I ran 10 crystals that contain silicon through VASP at the LDA level. The table gives their minimum direct gaps. The structures were relaxed with PBE before these calculations. The mean atomic mass column comes straight from the formula, not from the calculations.

| crystal | minimum direct gap (eV) | mean atomic mass (u) |
|---|---|---|
| Si4GeSn (Imm2) | 0.247 | 51 |
| Si7Ge (I-42m) | 0.604 | 34 |
| Si5Ge3 (R3m) | 0.796 | 45 |
| AlInSiGeO7 (P1) | 2.806 | 32 |
| SiC7 (P-43m) | 2.826 | 14 |
| YInSiGeO7 (P1) | 2.970 | 38 |
| CaLi2Si2O6 (R-3) | 3.451 | 19 |
| SiGeO4 (P2_1) | 3.699 | 27 |
| Mg2SiO4 (spinel) | 4.682 | 20 |
| SiO2 (Ima2) | 5.772 | 20 |

For minimum direct gap, SiO2 is at the top with 5.772 eV. Si4GeSn is at the bottom with 0.247 eV. Crystals with a higher mean atomic mass mostly have a smaller minimum direct gap. It's a tendency, not a rule.

SiC7 and SiGeO4 are a counterexample. With 27 u against 14 u, SiGeO4 has the higher mean atomic mass. But its minimum direct gap is larger: 3.699 eV, against 2.826 eV for SiC7. Another case is YInSiGeO7 against AlInSiGeO7. With 38 u against 32 u, YInSiGeO7 has the higher mean atomic mass. Even so, its minimum direct gap is larger: 2.970 eV for YInSiGeO7 and 2.806 eV for AlInSiGeO7. Of these crystals, 6 contain oxygen. Their mean minimum direct gap is 3.897 eV, against 1.118 eV for the rest.